# Calculated elastic constant C12 and volume per atom for crystals of three elements

This table holds elastic constant C12 and volume per atom of 17 crystals of three elements, each computed with SevenNet-0 using SevenNet.

| crystal | structure | C12 (GPa) | volume per atom (Å³) |
|---|---|---|---|
| Cs2IBr | P4/mmm | 3.5 | 47.41 |
| Ca3ZnSe4 | Pm-3m | 30.7 | 24.82 |
| Na2Zn3Te4 | P-43m | 31.7 | 30.77 |
| Mg5Cd3S8 | P-4 | 46.3 | 24.21 |
| PrAl2Ag2 | P4/nmm | 58.9 | 20.96 |
| Mg2CdCu | Heusler | 60.1 | 18.30 |
| LiGa2Ni | Heusler | 82.8 | 12.96 |
| CoNi2Ge6 | I4/mmm | 91.4 | 15.55 |
| Au5Pb2O6 | P-31m | 91.5 | 16.53 |
| Zr3VC4 | Pm-3m | 111.5 | 12.35 |
| NiCu2Ag | I4/mmm | 126.1 | 13.08 |
| Y3GaN4 | R-3m | 141.0 | 13.54 |
| LuYO3 | P3m1 | 152.4 | 13.32 |
| AlCuIr | P3m1 | 179.5 | 13.47 |
| Co2RhMo | P3m1 | 225.0 | 13.06 |
| TaVN2 | P3m1 | 262.1 | 11.51 |
| TaNbC2 | P4/mmm | 290.0 | 11.34 |

The volume per atom spans 11.34 Å³ (TaNbC2) to 47.41 Å³ (Cs2IBr). Where the volume per atom is larger, the elastic constant C12 is lower in most cases. The comparison between Y3GaN4 and LiGa2Ni breaks the pattern. The volume per atom is 13.54 Å³ for Y3GaN4 and 12.96 Å³ for LiGa2Ni, but the elastic constant C12 of Y3GaN4, 141.0 GPa, is higher than the 82.8 GPa found for LiGa2Ni. For LiGa2Ni and Co2RhMo the volume per atom is close, 12.96 Å³ against 13.06 Å³, while the elastic constant C12 clearly differs, 82.8 GPa against 225.0 GPa.